### The band gap, effective electron mass and effective hole mass of crystals that contain zinc

We calculated the band gap, effective electron mass and effective hole mass of 15 crystals that contain zinc with LDA in GPAW 26.7.0. The table reports the results. The structures used here come from an earlier relaxation with PBEsol. No calculation enters the mean atomic mass. It is derived from the formula of each crystal.

```
crystal      structure  band gap (eV)  mean atomic mass (u)  electron mass (mₑ)  hole mass (mₑ)
MgZn4CdO6           P3            0.9                  41.2                0.16            0.50
MgZn3Cd2O6          R3            0.6                  45.1                0.13            0.41
ZnSiO3            R-3c            2.5                  28.3                0.31            1.63
Zn4CdSe5           R3m            0.7                  76.9                0.07            0.25
Mg3ZnCd2Se6         P1            1.3                  69.7                0.12            0.36
RbZnH2I3O           Cc            2.7                  68.7                0.29            0.86
ZnF2            P3_121            3.6                  34.5                0.50            2.76
ZnSnO3             R-3            1.3                  46.4                0.18            2.72
ZnSiN2            P3m1            0.9                  30.4                0.25            0.68
ZnSe          wurtzite            1.1                  72.2                0.09            0.24
Mg2Zn3CdS6        P31m            2.0                  45.8                0.18            0.49
MgZn2CdO4           Pm            0.6                  41.4                0.15            0.46
Zn3CdSe4         P-43m            0.8                  78.1                0.07            0.18
Mg3Zn2CdO6          P1            1.6                  34.3                0.26            0.94
Zn3CdS4          P-43m            1.6                  54.6                0.15            0.34
```

Where the effective electron mass is larger, the effective hole mass is usually larger too. One exception is RbZnH2I3O. Its effective electron mass of 0.29 mₑ exceeds the 0.18 mₑ of ZnSnO3, but its effective hole mass (0.86 mₑ) is smaller than that of ZnSnO3 (2.72 mₑ). Averaged over the 4 crystals that contain selenium, the effective electron mass is 0.09 mₑ. For the remaining crystals the mean is 0.23 mₑ. With LDA, calculated band gaps usually fall below the measured values.